This table holds calculated values for 11 single layers. It gives their energy above the bulk, band gap and work function. rev-vdW-DF2 in Quantum ESPRESSO was used.

```
crystal,energy above the bulk (J/m²),band gap (eV),work function (eV)
CoSBr,0.271,0.00,5.860
ReMoSe4,0.359,0.00,4.660
PdBr2,0.359,0.00,5.639
Sn3S2,0.366,0.00,4.561
HfWSe4,0.373,0.00,5.733
Ti2PTe2,0.383,0.00,5.115
CuSn2O3,0.417,0.00,4.357
ReWS4,0.424,0.00,4.622
Ni2SbTe2,0.518,0.00,4.893
SiGe2,0.785,0.00,4.529
ReSnS4,0.849,0.00,3.592
```

The energy above the bulk ranges from 0.271 J/m² for CoSBr to 0.849 J/m² for ReSnS4. Crystals with a larger work function mostly have a lower energy above the bulk. Compare Ni2SbTe2 and Sn3S2. Ni2SbTe2 has a larger work function, 4.893 eV against 4.561 eV. Yet its energy above the bulk is higher, 0.518 J/m² against 0.366 J/m². The trend likewise fails for HfWSe4 and ReMoSe4. With 5.733 eV, HfWSe4 has a larger work function than ReMoSe4 at 4.660 eV. But HfWSe4 has a higher energy above the bulk: 0.373 J/m² against 0.359 J/m². Sn3S2 and SiGe2 have nearly the same work function, 4.561 eV and 4.529 eV. Their energy above the bulk differs clearly: 0.366 J/m² against 0.785 J/m².